Here you find 11 crystals of space group P4/mmm with their bulk modulus and mean nearest-neighbour distance, each calculated with LDA in VASP 6.6.1.

```json
[
  {"crystal": "YSc2AlN4", "bulk modulus (GPa)": 205.04, "mean nearest-neighbour distance (Å)": 2.08},
  {"crystal": "TiSnPb2O6", "bulk modulus (GPa)": 190.48, "mean nearest-neighbour distance (Å)": 2.11},
  {"crystal": "TaNbC2", "bulk modulus (GPa)": 361.85, "mean nearest-neighbour distance (Å)": 2.21},
  {"crystal": "BaScO2F", "bulk modulus (GPa)": 141.54, "mean nearest-neighbour distance (Å)": 2.22},
  {"crystal": "Hf2CN", "bulk modulus (GPa)": 289.29, "mean nearest-neighbour distance (Å)": 2.26},
  {"crystal": "YScN2", "bulk modulus (GPa)": 198.12, "mean nearest-neighbour distance (Å)": 2.32},
  {"crystal": "Fe3Co2Ni", "bulk modulus (GPa)": 240.56, "mean nearest-neighbour distance (Å)": 2.39},
  {"crystal": "AlCu", "bulk modulus (GPa)": 132.72, "mean nearest-neighbour distance (Å)": 2.55},
  {"crystal": "PbSnS2", "bulk modulus (GPa)": 66.44, "mean nearest-neighbour distance (Å)": 2.89},
  {"crystal": "Pb2SeS", "bulk modulus (GPa)": 61.33, "mean nearest-neighbour distance (Å)": 2.98},
  {"crystal": "CaLa", "bulk modulus (GPa)": 26.32, "mean nearest-neighbour distance (Å)": 3.56}
]
```

Of all entries, TaNbC2 shows the highest bulk modulus (361.85 GPa) and CaLa the lowest (26.32 GPa). You can see a tendency for the bulk modulus to be lower where the mean nearest-neighbour distance is larger. Hf2CN and TiSnPb2O6 go against the tendency. The mean nearest-neighbour distance of Hf2CN is larger (2.26 Å, compared with 2.11 Å), and still its bulk modulus is higher: 289.29 GPa compared with 190.48 GPa. Whether all of these crystals can be made is a question these calculations do not answer. Some exist only on paper.